### A table of lattice parameter a and band gap for crystals of space group P-43m that contain nitrogen

The table below lists the lattice parameter a and band gap of 10 crystals of space group P-43m that contain nitrogen, calculated with r2SCAN in the unnamed code. The formula alone determines the mean atomic mass, so that column is not a result of the calculations.

```
crystal  a (Å)  mean atomic mass (u)  band gap (eV)
B4AsN3    3.95                    20            1.0
ScB3N4    3.97                    17            3.3
Al3BN4    4.19                    18            4.0
ScAl3N4   4.50                    23            3.8
B4As3N    4.52                    35            0.3
ScGa3N4   4.59                    39            2.8
Ga4AsN3   4.80                    49            0.0
ScIn3N4   4.96                    56            1.4
In4PN3    5.23                    67            0.0
In4P3N    5.68                    71            0.0
```

As a rule, the higher the mean atomic mass, the larger the lattice parameter a, though not without exceptions. An exception is B4AsN3: its mean atomic mass is higher than that of ScB3N4 (20 u against 17 u), yet its lattice parameter a is smaller (3.95 Å against 3.97 Å).

The lattice parameter a ranges from 3.95 Å for B4AsN3 up to 5.68 Å for In4P3N. A series in which one element moves down its group shows the lattice parameter a increasing at every step: ScB3N4 3.97 Å, ScAl3N4 4.50 Å, ScGa3N4 4.59 Å, ScIn3N4 4.96 Å.